For 7 mercury-doped crystals that contain phosphorus, the distance to the site's neighbours and change in volume per atom were calculated with LDA, using CP2K 2026.2. The results are given in the following table.

```
crystal     crystal structure                      defect  mean distance to neighbours (Å)  change in volume (%)
Al2PN                    P3m1  Hg-doped, cell of 36 atoms                            2.411                  1.46
In2SbP                   P3m1  Hg-doped, cell of 36 atoms                            2.664                 -0.50
Al3GaP4                 P-43m  Hg-doped, cell of 32 atoms                            2.488                  1.11
AlGa5As2P4               P3m1  Hg-doped, cell of 36 atoms                            2.493                  0.86
GaAlP2                  P-4m2  Hg-doped, cell of 32 atoms                            2.479                  1.11
AlInP2                    R3m  Hg-doped, cell of 28 atoms                            2.485                 -0.46
AlGaInP3                 P3m1  Hg-doped, cell of 36 atoms                            2.496                  0.82
```

In most cases, a larger distance to the site's neighbours was accompanied by a smaller change in volume per atom. A comparison of Hg-doped AlGa5As2P4 and Hg-doped AlInP2 gave a contrary result: Hg-doped AlGa5As2P4 had a larger distance to the site's neighbours (2.493 Å, against 2.485 Å for Hg-doped AlInP2), but its change in volume per atom was larger (0.86 %, against -0.46 %). Separating the 3 crystals that contain indium from the others gave a mean distance to the site's neighbours of 2.548 Å for the former and 2.468 Å for the latter.